Elastic constant C44, mean nearest-neighbour distance and elastic constant C11 for a set of crystals of space group P4mm

Below are elastic constant C44, mean nearest-neighbour distance and elastic constant C11 for 11 crystals of space group P4mm, as obtained from calculations with PET-OMat-S in UPET.

| crystal | C44 (GPa) | mean nearest-neighbour distance (Å) | C11 (GPa) |
|---|---|---|---|
| TaCuRhRu | 87 | 2.64 | 283.5 |
| Ni3Pt2Ru3 | 151 | 2.61 | 375.0 |
| Al2CuRh | 85 | 2.53 | 122.6 |
| MnFe6CoPt2 | 107 | 2.51 | 264.4 |
| AlCoCuRu | 131 | 2.50 | 192.4 |
| Al2NiCu | 92 | 2.48 | 122.4 |
| Na2Zn2SeC | 3 | 2.47 | 90.6 |
| Co3Ni4Cu | 124 | 2.46 | 333.6 |
| MnFe2Co | 115 | 2.45 | 214.8 |
| HfV2WN2 | 102 | 2.12 | 388.8 |
| Mg2Fe3Co3C2 | 78 | 2.04 | 326.4 |

TaCuRhRu has the largest mean nearest-neighbour distance, at 2.64 Å. Mg2Fe3Co3C2 has the smallest, at 2.04 Å. Elastic constant C44 and mean nearest-neighbour distance show no consistent connection in these data.